Using MACE with MACE-MPA-0, formation energy, Poisson's ratio and mean nearest-neighbour distance were computed for 15 crystals that contain aluminium, and these values make up the table below.

| crystal | structure | formation energy (eV/atom) | Poisson's ratio | mean nearest-neighbour distance (Å) |
|---|---|---|---|---|
| ScZrAl | P3m1 | -0.33 | 0.24 | 2.87 |
| La2Al4Ni3Ag3 | Amm2 | -0.40 | 0.30 | 2.63 |
| AlGaSbAs | P3m1 | -0.27 | 0.29 | 2.55 |
| Al4SbAs3 | Amm2 | -0.38 | 0.31 | 2.50 |
| Al2CoCu3 | P4mm | -0.22 | 0.34 | 2.49 |
| AlGa2As3 | Cc | -0.40 | 0.30 | 2.48 |
| Al4SbAs2P | Pmm2 | -0.41 | 0.31 | 2.47 |
| AlCoCu | I4mm | -0.21 | 0.31 | 2.45 |
| MnAlCoSi | F-43m | -0.45 | 0.28 | 2.44 |
| Al2Co | CdI2 type | -0.22 | 0.31 | 2.44 |
| Al3CoNiCu | Amm2 | -0.34 | 0.32 | 2.43 |
| Al3GaS6 | R3 | -0.87 | 0.32 | 2.39 |
| YSc2Al2N5 | R-3m | -1.51 | 0.25 | 2.18 |
| Sc2AlN3 | C2/m | -1.63 | 0.24 | 2.12 |
| AlRuBi2O6 | P4/mmm | -1.51 | 0.37 | 2.07 |

Averaged over the 3 crystals that contain scandium, the Poisson's ratio comes to 0.24, compared with 0.31 for the rest. For this set, knowing Poisson's ratio tells us little about mean nearest-neighbour distance. Not all of the crystals here need be makeable, and calculations of this kind cannot settle that. Some exist only on paper.